### Calculated mean nearest-neighbour distance and surface energy for films with (11-20) faces

Scope: 8 films with (11-20) faces. Quantities: mean nearest-neighbour distance and surface energy. All were calculated with MACE-MPA-0 in MACE.

| crystal | crystal structure | film | mean nearest-neighbour distance (Å) | surface energy (J/m²) |
|---|---|---|---|---|
| NaLaSeO(11-20) | R3m | 4.0 Å | 2.34 | 0.45 |
| LaCuO3(11-20) | R-3c | 5.5 Å | 1.97 | 0.66 |
| Nb2MoCN2(11-20) | P-6m2 | 5.9 Å | 2.09 | 2.12 |
| Si2GeC(11-20) | P3m1 | 10.4 Å | 2.02 | 0.59 |
| MgZn3Se2S2(11-20) | P3m1 | 5.9 Å | 2.37 | 0.33 |
| AlBSbAs(11-20) | R3m | 7.7 Å | 2.19 | 0.55 |
| GaBP2(11-20) | R3m | 5.2 Å | 2.03 | 0.51 |
| ZnCdSeS(11-20) | P3m1 | 6.2 Å | 2.40 | 0.31 |

Crystals with a higher surface energy mostly have a smaller mean nearest-neighbour distance. Nb2MoCN2(11-20) and Si2GeC(11-20) do not fit. With 2.12 J/m² against 0.59 J/m², Nb2MoCN2(11-20) has the higher surface energy. Its mean nearest-neighbour distance, 2.09 Å, is nonetheless larger than that of Si2GeC(11-20), 2.02 Å. The mean nearest-neighbour distance of ZnCdSeS(11-20) is the largest in the set (2.40 Å). The mean nearest-neighbour distance of LaCuO3(11-20) is the smallest (1.97 Å).